# Calculated density and lattice parameter a of crystals of the Cu3Au type

We calculated the density and lattice parameter a of 12 crystals of the Cu3Au type. The method was LDA. The calculations ran in VASP. The mean atomic mass is not a result of the calculations. It follows from the formula.

| crystal | mean atomic mass (u) | density (g/cm³) | a (Å) |
|---|---|---|---|
| Na3Sc | 28 | 1.6 | 4.87 |
| Ca3Be | 32 | 1.9 | 4.82 |
| SrCa3 | 52 | 2.1 | 5.45 |
| SrMg3 | 40 | 2.4 | 4.81 |
| SrBe3 | 29 | 2.7 | 4.15 |
| Mg3Hf | 63 | 5.1 | 4.33 |
| La3Ag | 131 | 7.8 | 4.82 |
| TiNb3 | 82 | 7.9 | 4.10 |
| LaPb3 | 190 | 11.2 | 4.84 |
| Pt3Rh | 172 | 19.8 | 3.86 |
| AuRe3 | 189 | 21.4 | 3.88 |
| Pt3Ir | 194 | 22.1 | 3.88 |

Crystals with a higher density mostly have a smaller lattice parameter a. The tendency does not hold for LaPb3 and SrBe3. The density of LaPb3 is 11.2 g/cm³, that of SrBe3 is 2.7 g/cm³. The lattice parameter a of LaPb3 is 4.84 Å, that of SrBe3 is 4.15 Å, so it is larger for LaPb3. SrCa3 has the largest lattice parameter a, with 5.45 Å. Pt3Rh has the smallest, with 3.86 Å. Expect LDA to give slightly small volumes. The densities then turn out slightly too high.